## Crystals that contain cadmium: band gap and volume per atom

This table holds calculated band gap and volume per atom for 16 crystals that contain cadmium. The method was PBE, and the unnamed program.

| crystal | band gap (eV) | volume per atom (Å³) |
|---|---|---|
| Mg2CdO3 (P-3m1) | 1.9 | 10.927 |
| CdFe3O4 (Fmmm) | 0.0 | 12.471 |
| CdSiO3 (Pmn2_1) | 1.8 | 16.299 |
| CdCu3Ge4O8 (Pm) | 0.0 | 17.236 |
| AlCd (R-3m) | 0.0 | 20.125 |
| Hf4CdPd (C2/m) | 0.0 | 20.795 |
| In2Cd3Ag3 (Fmmm) | 0.0 | 21.026 |
| MgCdSn2PbS5 (I4mm) | 0.0 | 23.539 |
| Cd2Hg2SeS3 (R3m) | 0.0 | 27.352 |
| MgZnCdHgSe4 (Aem2) | 0.6 | 27.585 |
| ZnCd7TeSe3S4 (Pm) | 0.5 | 27.756 |
| ZnCd4Hg3Se8 (Cm) | 0.0 | 29.249 |
| ZnCdTeSe (Pmm2) | 0.5 | 29.544 |
| CdSe (P6_3mc) | 0.5 | 29.751 |
| Zn2CdTe3 (P3m1) | 0.7 | 31.672 |
| Cd5Te4Se (R3m) | 0.3 | 34.901 |

The volume per atom ranges from 10.927 Å³ for Mg2CdO3 to 34.901 Å³ for Cd5Te4Se. In this table the volume per atom and the band gap show no clear relation.